For 16 films with (110) faces, the surface energy and mean nearest-neighbour distance were calculated with PET-OMAD-S using UPET and are given below.

| crystal | crystal structure | film | surface energy (J/m²) | mean nearest-neighbour distance (Å) |
|---|---|---|---|---|
| SiO2(110) | I-42d | 8.9 Å | 1.995 | 1.59 |
| BP(110) | zinc blende | 9.5 Å | 2.244 | 1.92 |
| Ti2NbN3(110) | I4/mmm | 6.4 Å | 1.127 | 2.06 |
| HfTi3N4(110) | P4/mmm | 10.9 Å | 1.313 | 2.07 |
| YSc2N3(110) | I4/mmm | 9.3 Å | 1.115 | 2.21 |
| Zr2HfN3(110) | I4/mmm | 6.9 Å | 1.423 | 2.21 |
| AlAs(110) | zinc blende | 6.0 Å | 0.817 | 2.45 |
| AlW2Si3(110) | P4mm | 4.6 Å | 2.253 | 2.52 |
| V8Au(110) | I4/mmm | 12.5 Å | 2.930 | 2.52 |
| Mo5As4(110) | I4/m | 6.8 Å | 1.145 | 2.54 |
| Mo(110) | bcc | 4.5 Å | 2.879 | 2.56 |
| TiAlRu2(110) | P4/mmm | 6.4 Å | 2.580 | 2.56 |
| TaAs2(110) | C2/m | 6.2 Å | 1.499 | 2.60 |
| Pd(110) | fcc | 11.0 Å | 1.910 | 2.68 |
| YPbPS(110) | P4/mmm | 11.5 Å | 0.481 | 2.78 |
| Sn(110) | I4_1/amd | 12.6 Å | 0.615 | 2.99 |

No clear relation between the surface energy and the mean nearest-neighbour distance is apparent in this table. Among the crystals listed, Sn(110) has the largest mean nearest-neighbour distance, at 2.99 Å, and SiO2(110) the smallest, at 1.59 Å. BP(110) and AlW2Si3(110) have nearly the same surface energy (2.244 J/m² and 2.253 J/m²), but clearly different values of mean nearest-neighbour distance (1.92 Å and 2.52 Å).